Table of formation energy and density of states near the Fermi level for crystals that contain nickel

The table lists the formation energy and density of states near the Fermi level of 10 crystals that contain nickel, calculated with optB86b-vdW in VASP 6.6.1.

<table>
<tr><th>crystal</th><th>structure</th><th>formation energy (eV/atom)</th><th>DOS within 0.2 eV of the Fermi level (states/eV per atom)</th></tr>
<tr><td>NiPdPtRu</td><td>Pmmm</td><td>0.13</td><td>1.54</td></tr>
<tr><td>NiCu2Ag</td><td>P4mm</td><td>0.10</td><td>0.54</td></tr>
<tr><td>In2Ni3Cu</td><td>P-6m2</td><td>-0.04</td><td>0.48</td></tr>
<tr><td>MnNi4Ge3</td><td>Im-3m</td><td>-0.14</td><td>0.62</td></tr>
<tr><td>MnNiPdPt</td><td>Pmmm</td><td>-0.20</td><td>0.94</td></tr>
<tr><td>ZnNi</td><td>P4/mmm</td><td>-0.26</td><td>0.30</td></tr>
<tr><td>NiSi</td><td>CsCl type</td><td>-0.27</td><td>0.31</td></tr>
<tr><td>TiNi4Ge3</td><td>Im-3m</td><td>-0.28</td><td>0.73</td></tr>
<tr><td>NiSn</td><td>NiAs type</td><td>-0.29</td><td>0.55</td></tr>
<tr><td>Ni5SiAs</td><td>P4/mmm</td><td>-0.35</td><td>0.57</td></tr>
</table>

Sorting by formation energy does not bring the values of density of states near the Fermi level into any recognizable order. Extremes of formation energy: maximum 0.13 eV/atom (NiPdPtRu), minimum -0.35 eV/atom (Ni5SiAs).